The table below lists the distance to the site's neighbours and substitution energy of 17 tellurium-doped crystals that contain phosphorus, calculated at the PBE level with VASP 6.6.1.

| crystal | crystal structure | defect | mean distance to neighbours (Å) | substitution energy (eV) |
|---|---|---|---|---|
| BP | wurtzite | Te-doped, cell of 36 atoms | 2.20 | 3.78 |
| CsMn2P2 | I4/mmm | Te-doped, cell of 25 atoms | 2.55 | 0.93 |
| MoP | WC type | Te-doped, −0.8% biaxial strain in the (0001) plane, cell of 36 atoms | 2.60 | 3.32 |
| Al4AsP3 | R3m | Te-doped, cell of 32 atoms | 2.68 | 1.49 |
| Na2Re2AsP | P4mm | Te-doped, +3% biaxial strain in the (001) plane, cell of 24 atoms | 2.70 | 1.07 |
| Al2AsP | Pm | Te-doped, cell of 24 atoms | 2.70 | 1.24 |
| AlP | zinc blende | Te-doped, cell of 32 atoms | 2.70 | 1.51 |
| Nb4AsP3 | Pmm2 | Te-doped, cell of 32 atoms | 2.71 | 1.34 |
| Al4SbAsP2 | R3m | Te-doped, cell of 32 atoms | 2.71 | 0.06 |
| Ga2InAsP2 | I-4m2 | Te-doped, cell of 30 atoms | 2.73 | 0.90 |
| BaPtP | P2_13 | Te-doped, cell of 24 atoms | 2.74 | 0.41 |
| Al6Sb2As3P | Cm | Te-doped, cell of 36 atoms | 2.76 | 1.05 |
| Al3InSb2AsP | Pmm2 | Te-doped, cell of 32 atoms | 2.81 | 0.74 |
| Mg2PCl | R3m | Te-doped, +1.2% biaxial strain in the (0001) plane, cell of 28 atoms | 2.82 | 1.18 |
| AlInSbP | R3m | Te-doped, cell of 28 atoms | 2.83 | -0.14 |
| AlIn5P6 | P-4m2 | Te-doped, cell of 24 atoms | 2.89 | 0.93 |
| Ca3Hg3As2P | P3 | Te-doped, cell of 27 atoms | 3.30 | -0.34 |

At the top of the range for substitution energy is Te-doped BP, with 3.78 eV. At the bottom is Te-doped Ca3Hg3As2P, with -0.34 eV. The data suggest that the distance to the site's neighbours is generally smaller for crystals with a higher substitution energy. This does not hold for every pair. Te-doped Nb4AsP3 has the higher substitution energy (1.34 eV against 0.93 eV for Te-doped CsMn2P2), yet its distance to the site's neighbours is larger: 2.71 Å against 2.55 Å. The comparison of Te-doped Mg2PCl with Te-doped Al4SbAsP2 also runs counter to the pattern. The substitution energy is higher for Te-doped Mg2PCl (1.18 eV against 0.06 eV), whereas the distance to the site's neighbours of Te-doped Mg2PCl is larger (2.82 Å against 2.71 Å). Averaged over the 4 crystals that contain antimony, the substitution energy is 0.43 eV. For the others the mean is 1.37 eV.

Energies are for neutral defects, referenced to the pure elements as the source and sink of atoms.